**Calculated band gaps of crystals that contain zinc**

For this exercise I calculated the band gaps of 20 crystals that contain zinc with LDA, running VASP 6.6.1, and collected the results in the table below. For the structures themselves I relied on a prior relaxation with HSE06. Only the mean atomic mass is not a calculated result here. The formula determines it.

```json
[
  {"crystal": "Sr2ZnCu2S2O2", "structure": "I4/mmm", "band gap (eV)": 0.67, "mean atomic mass (u)": 51.5},
  {"crystal": "ZnSiO3", "structure": "R-3", "band gap (eV)": 3.93, "mean atomic mass (u)": 28.3},
  {"crystal": "ZnMoO4", "structure": "P2/c", "band gap (eV)": 2.30, "mean atomic mass (u)": 37.6},
  {"crystal": "ZnGeO3", "structure": "Pnma", "band gap (eV)": 2.13, "mean atomic mass (u)": 37.2},
  {"crystal": "Zn2HgSe3", "structure": "P1", "band gap (eV)": 0.21, "mean atomic mass (u)": 94.7},
  {"crystal": "ZnSe", "structure": "P6_222", "band gap (eV)": 0.41, "mean atomic mass (u)": 72.2},
  {"crystal": "Zn4BeTe2Se3", "structure": "Imm2", "band gap (eV)": 0.99, "mean atomic mass (u)": 76.3},
  {"crystal": "ZnAl4As4Se", "structure": "R3m", "band gap (eV)": 1.38, "mean atomic mass (u)": 55.2},
  {"crystal": "Zn2HgS3", "structure": "P1", "band gap (eV)": 0.61, "mean atomic mass (u)": 71.3},
  {"crystal": "MgZnSe2", "structure": "I-42d", "band gap (eV)": 1.72, "mean atomic mass (u)": 61.9},
  {"crystal": "Mg2ZnSe2S", "structure": "Cmc2_1", "band gap (eV)": 2.21, "mean atomic mass (u)": 50.7},
  {"crystal": "ZnSnO3", "structure": "R-3", "band gap (eV)": 1.57, "mean atomic mass (u)": 46.4},
  {"crystal": "ZnS", "structure": "P6_3mc", "band gap (eV)": 1.85, "mean atomic mass (u)": 48.7},
  {"crystal": "ZrZnN2", "structure": "P3m1", "band gap (eV)": 2.06, "mean atomic mass (u)": 46.2},
  {"crystal": "ZnCd5Se6", "structure": "C2", "band gap (eV)": 0.00, "mean atomic mass (u)": 91.8},
  {"crystal": "Zn3Hg2Se5", "structure": "Imm2", "band gap (eV)": 0.00, "mean atomic mass (u)": 99.2},
  {"crystal": "CdZnS2", "structure": "I-42d", "band gap (eV)": 1.23, "mean atomic mass (u)": 60.5},
  {"crystal": "ZnCd2Se3", "structure": "I2_12_12_1", "band gap (eV)": 0.00, "mean atomic mass (u)": 87.9},
  {"crystal": "ZnSiAs2", "structure": "I-42d", "band gap (eV)": 0.98, "mean atomic mass (u)": 60.8},
  {"crystal": "Zn2GaNO2", "structure": "Cmc2_1", "band gap (eV)": 1.12, "mean atomic mass (u)": 41.1}
]
```

In most cases, the crystals whose band gap is larger are those whose mean atomic mass is lower. Among the exceptions I count MgZnSe2 and Sr2ZnCu2S2O2. Here the crystal with the larger band gap, MgZnSe2 (1.72 eV against 0.67 eV), has the higher mean atomic mass (61.9 u against 51.5 u). If I take only the 3 crystals that contain mercury, the mean band gap is 0.27 eV. Without them it is 1.44 eV.